# Exercise: comparing energy above the bulk and mean nearest-neighbour distance across single layers that contain chlorine

For this exercise, 12 single layers that contain chlorine were calculated with PET-OMAD-S+D3(BJ) in UPET, and the table gives their energy above the bulk and mean nearest-neighbour distance.

| crystal | energy above the bulk (J/m²) | mean nearest-neighbour distance (Å) |
|---|---|---|
| AlCl3 | 0.25 | 2.32 |
| YCl3 | 0.23 | 2.62 |
| MgCl2 | 0.28 | 2.49 |
| ZrTiN2Cl2 | 0.45 | 2.21 |
| YScCl6 | 0.24 | 2.49 |
| MgCdCl4 | 0.28 | 2.52 |
| Mg3ICl5 | 0.26 | 2.53 |
| Zn2NCl | 0.47 | 2.03 |
| ZrNCl | 0.45 | 2.31 |
| CdCl2 | 0.28 | 2.62 |
| HfTi3N4Cl4 | 0.39 | 2.14 |
| LiGaCl4 | 0.27 | 2.36 |

Here the energy above the bulk and the mean nearest-neighbour distance tend to move in opposite directions. Check MgCdCl4 and AlCl3 for yourself. MgCdCl4 has the higher energy above the bulk (0.28 J/m², against 0.25 J/m² for AlCl3), yet its mean nearest-neighbour distance (2.52 Å) is larger than that of AlCl3 (2.32 Å). Likewise, CdCl2 and YScCl6 do not follow the tendency. For CdCl2 we find an energy above the bulk of 0.28 J/m² and a mean nearest-neighbour distance of 2.62 Å, for YScCl6 an energy above the bulk of 0.24 J/m² and a mean nearest-neighbour distance of 2.49 Å. So CdCl2 has the higher energy above the bulk, while its mean nearest-neighbour distance is larger.